The values of linear thermal expansion coefficient at 300 K, formation energy and Debye temperature in this table are calculated, not measured. They come from r2SCAN runs in VASP for 7 crystals of two elements.

\begin{tabular}{lrrr}
\hline
crystal & linear thermal expansion at 300 K (×10⁻⁶/K) & formation energy (eV/atom) & elastic Debye temperature (K) \\
\hline
Al2Cu (antifluorite) & 11.3 & -0.206 & 518 \\
GeC (zinc blende) & 3.4 & 0.311 & 748 \\
PbF2 (fluorite) & 24.8 & -2.586 & 230 \\
CaH2 (Pnma) & 14.7 & -0.669 & 612 \\
La2O3 (R-3c) & 7.1 & -3.709 & 335 \\
Al3Pd5 (Cmmm) & 11.8 & -0.844 & 384 \\
SiO2 (I-42d) & 9.9 & -3.052 & 504 \\
\hline
\end{tabular}

The highest Debye temperature here is 748 K, for GeC. The lowest is 230 K, for PbF2. Crystals with a higher formation energy mostly have a higher Debye temperature as well. The tendency has exceptions. Compare Al2Cu with CaH2. The formation energy of Al2Cu is higher, at -0.206 eV/atom versus -0.669 eV/atom. Its Debye temperature, at 518 K versus 612 K, is lower all the same.